Calculated density, Young's modulus and elastic constant C44 of crystals of space group P4/mmm

We begin with a table of 8 crystals of space group P4/mmm and their density, Young's modulus and elastic constant C44. The values come from calculations with PET-OMAD-S, carried out in UPET.

| crystal | density (g/cm³) | Young's modulus (GPa) | C44 (GPa) |
|---|---|---|---|
| TaRh2Ir | 16.763 | 427.5 | 207 |
| TiAlMo2 | 7.230 | 162.8 | 48 |
| GaPt6As | 18.165 | 142.1 | 56 |
| Ge4Se3S | 5.557 | 81.3 | 15 |
| Al5Ag3 | 5.857 | 63.6 | 12 |
| CaHfCd2Sn4 | 8.264 | 61.6 | 29 |
| Rb3I2Br | 4.218 | 20.0 | 5 |
| CsCuICl | 3.949 | 17.5 | 3 |

The elastic constant C44 of TaRh2Ir, 207 GPa, is the highest in the table, while that of CsCuICl, 3 GPa, is the lowest. There is a tendency in the table for the elastic constant C44 to be higher where the density is higher. We should not read too much into this tendency. For GaPt6As the density is 18.165 g/cm³ and for TaRh2Ir it is 16.763 g/cm³, so GaPt6As has the higher density. Its elastic constant C44, however, is lower, at 56 GPa against 207 GPa.